## Calculated mean nearest-neighbour distance and density for crystals that contain tungsten

Calculations with r2SCAN in VASP 6.6.1 were carried out for 8 crystals that contain tungsten, and the resulting mean nearest-neighbour distance and density are collected in the table.

```
crystal    structure  mean nearest-neighbour distance (Å)  density (g/cm³)
W2Si3Ge         Aem2                                 2.59           10.494
Nb2VWO8         Cmm2                                 1.97            6.744
NbVW2Si5          Cm                                 2.62            8.612
W2Si3Ge           Pm                                 2.59           10.494
La2WO6    P2_12_12_1                                 2.03            6.920
Pd7W           Fm-3m                                 2.76           12.914
WN         NiAs type                                 2.18           16.364
Zr2WSiO8         R3m                                 1.78            2.779
```

The highest density in the table is found for WN (16.364 g/cm³), and the lowest density for Zr2WSiO8 (2.779 g/cm³). A larger mean nearest-neighbour distance mostly goes together with a higher density in this table. A counterexample is given by NbVW2Si5 and WN. Although NbVW2Si5 has the larger mean nearest-neighbour distance (2.62 Å against 2.18 Å), a lower density is obtained for it (8.612 g/cm³ against 16.364 g/cm³). Averaged over the 3 crystals that contain oxygen, the density comes to 5.481 g/cm³, while the other crystals give a mean of 11.776 g/cm³. Whether each of these crystals can be made is not settled by calculations like these, and some exist only on paper.